Films with (001) faces that contain sulfur and their surface energy and mean nearest-neighbour distance

The table lists the surface energy and mean nearest-neighbour distance of 11 films with (001) faces that contain sulfur, calculated with MACE-MPA-0 in MACE 0.3.16.

| crystal | crystal structure | film | surface energy (J/m²) | mean nearest-neighbour distance (Å) |
|---|---|---|---|---|
| Na2SO4(001) | Fddd | 6.2 Å | 0.339 | 1.741 |
| La2SO6(001) | C2/c | 15.9 Å | 0.890 | 1.873 |
| CoS2(001) | Pa-3 | 5.4 Å | 0.484 | 2.190 |
| ZnS2(001) | Pa-3 | 6.0 Å | 0.184 | 2.197 |
| TiCu4S4(001) | I-42m | 5.2 Å | 0.323 | 2.219 |
| GaMo4S8(001) | F-43m | 9.7 Å | 0.553 | 2.332 |
| KNiS2(001) | C2/c | 5.1 Å | 0.304 | 2.381 |
| RhSbS(001) | P2_13 | 9.0 Å | 0.861 | 2.437 |
| CsGaS2(001) | C2/c | 11.0 Å | 0.366 | 2.568 |
| S(001) | Pm-3m | 5.1 Å | -0.049 | 2.586 |
| BaZrS3(001) | Pnma | 3.5 Å | 0.720 | 2.591 |

Neither a rising nor a falling trend of the mean nearest-neighbour distance with the surface energy can be identified in these data.